# The band gaps of crystals of space group R3m

The table below lists the band gaps of 15 crystals of space group R3m, as calculated with PBE0@PBE in GPAW. The geometries were not relaxed with the method used here but beforehand with PBE+D3(BJ). The column for mean atomic mass is included for comparison. It is fixed by the formula rather than obtained from the calculations.

```
crystal    band gap (eV)  mean atomic mass (u)
RbNaCl2O8            7.1                 25.61
NaLuH2F2             6.4                 39.66
LiNO3                5.4                 13.79
NaHS                 5.2                 18.69
RbNaBr2O8            5.1                 33.02
AlGaO3               4.3                 28.94
CaMgPCl              3.4                 32.70
LiSbNF               3.0                 40.43
GaS                  2.9                 50.89
GaInS2               2.3                 62.17
GaSe                 2.0                 74.35
MoSeS                1.8                 68.99
BiAsTeSe2            1.2                113.89
CdSnS2               0.9                 73.81
Bi2TeSeS             0.8                131.32
```

No crystal in the table exceeds RbNaCl2O8 in band gap, which reaches 7.1 eV there, and none falls below Bi2TeSeS, at 0.8 eV. As a rule, though not always, the crystals whose band gap is larger are those whose mean atomic mass is lower. An exception is NaLuH2F2: its band gap is larger than that of AlGaO3 (6.4 eV against 4.3 eV), yet its mean atomic mass is higher (39.66 u against 28.94 u). If we separate the 4 crystals that contain sodium from the rest, we find a mean band gap of 6.0 eV for them and of 2.5 eV for the others.

Calculations of this kind do not show whether all of these crystals can actually be made, and some of them exist only on paper.